The maximum zone-centre phonon frequency without LO shift and elastic constant C11 of 13 crystals that contain tungsten were computed in LAMMPS at the EAM level and are listed here.

| crystal | max. phonon at Γ, no LO shift (cm⁻¹) | C11 (GPa) |
|---|---|---|
| Co3Pd3PtW (P-4m2) | 243 | 238.8 |
| Co6WMo (P4/mmm) | 299 | 133.2 |
| TaW2 (I4/mmm) | 183 | 402.4 |
| NiW3 (Fm-3m) | 208 | 368.9 |
| TaW3 (R-3m) | 226 | 458.2 |
| TiTaW2 (P4/mmm) | 273 | 366.4 |
| WMo6 (R-3) | 264 | 444.6 |
| TaW3 (P4_2/mmc) | 263 | 436.4 |
| Fe5W3 (Im-3m) | 300 | 350.9 |
| Ta5W3 (Im-3m) | 194 | 322.1 |
| Pd4W (I4/m) | 178 | 196.8 |
| TiW4 (R-3m) | 303 | 422.0 |
| TaFe2W (Heusler) | 242 | 293.5 |

The elastic constant C11 ranges from 133.2 GPa for Co6WMo to 458.2 GPa for TaW3 (R-3m). No clear link between the maximum zone-centre phonon frequency without LO shift and the elastic constant C11 appears in these data. Co6WMo and TiW4 match closely in maximum zone-centre phonon frequency without LO shift (299 cm⁻¹, 303 cm⁻¹) yet not in elastic constant C11 (133.2 GPa, 422.0 GPa).